Calculated mean nearest-neighbour distance and band gap of crystals of space group C2

Values of mean nearest-neighbour distance and band gap were computed with r2SCAN in VASP 6.6.1 for 20 crystals of space group C2. They are listed below. The mean atomic mass given in the table is obtained from the formula, not from the calculations.

| crystal | mean nearest-neighbour distance (Å) | mean atomic mass (u) | band gap (eV) |
|---|---|---|---|
| TiNbSi3Ge | 2.5617 | 50 | 0.00 |
| AlGaCdTe2S2 | 2.4220 | 75 | 1.67 |
| Al5BO | 1.9658 | 23 | 0.00 |
| MgBe3Ge4P8 | 2.2343 | 37 | 1.27 |
| In5Sb2As3 | 2.6870 | 104 | 0.00 |
| ZrTiNb4N6 | 2.1577 | 50 | 0.00 |
| Al2B4P3N3 | 1.7330 | 19 | 0.00 |
| Zn4SiSn3P8 | 2.3579 | 56 | 1.46 |
| Nb4AsN3 | 2.2753 | 61 | 0.00 |
| ZrTiSi3Ge | 2.6184 | 49 | 0.00 |
| ZnGe3O7 | 1.7764 | 36 | 2.95 |
| HfTiSi3Ge | 2.6035 | 64 | 0.00 |
| Al3Ga3In2As8 | 2.4746 | 70 | 0.93 |
| CdHg5Te2Se2S2 | 2.6589 | 133 | 0.00 |
| Ga2Cu2Te3S | 2.4137 | 85 | 0.77 |
| CuAsN2 | 1.8541 | 42 | 0.00 |
| Ni4WMo3S16 | 2.2929 | 51 | 0.00 |
| LuYTa2O8 | 1.9622 | 63 | 4.58 |
| YScTa2O8 | 1.9560 | 52 | 4.31 |
| GeSeS | 2.4639 | 61 | 0.00 |

The mean nearest-neighbour distance and the mean atomic mass tend to increase together: crystals with a larger mean nearest-neighbour distance mostly have a higher mean atomic mass. This does not hold for ZrTiSi3Ge and LuYTa2O8: ZrTiSi3Ge has the larger mean nearest-neighbour distance of the two, 2.6184 Å compared with 1.9622 Å, while its mean atomic mass of 49 u is lower than the 63 u of LuYTa2O8.